Mean nearest-neighbour distance and net spin moment per atom of crystals that contain niobium from calculation

The table below lists the mean nearest-neighbour distance and net spin moment per atom of 8 crystals that contain niobium, calculated at the PBE+D3(BJ) level with the unnamed plane-wave code. The mean atomic mass given in the table follows from the composition alone and does not depend on the calculations.

```
crystal     structure  mean atomic mass (u)  mean nearest-neighbour distance (Å)  net moment per atom (μB)
NbReSe2S2        P3m1                    84                               2.4667                     0.032
Nb3VSe8          P3m1                    80                               2.5660                     0.092
NbVW2Se4S4      P-6m2                    80                               2.4723                     0.061
NbReS4          P-6m2                    68                               2.4247                     0.037
NbVW2S8          Pmm2                    64                               2.3933                     0.104
NbVSe2S2         P3m1                    61                               2.4504                     0.148
NbVSnS6            Cm                    51                               2.4227                     0.109
Nb3VS8           Pmm2                    49                               2.4278                     0.152
```

Of all entries, Nb3VS8 shows the largest net spin moment per atom, 0.152 μB, and NbReSe2S2 the smallest, 0.032 μB. Across the table, the mean atomic mass generally runs opposite to the net spin moment per atom: where the net spin moment per atom is larger, the mean atomic mass is usually lower. This trend does not hold for every pair, however. Of Nb3VSe8 and NbReS4, Nb3VSe8 has the larger net spin moment per atom (0.092 μB against 0.037 μB), yet its mean atomic mass (80 u) is higher than that of NbReS4 (68 u).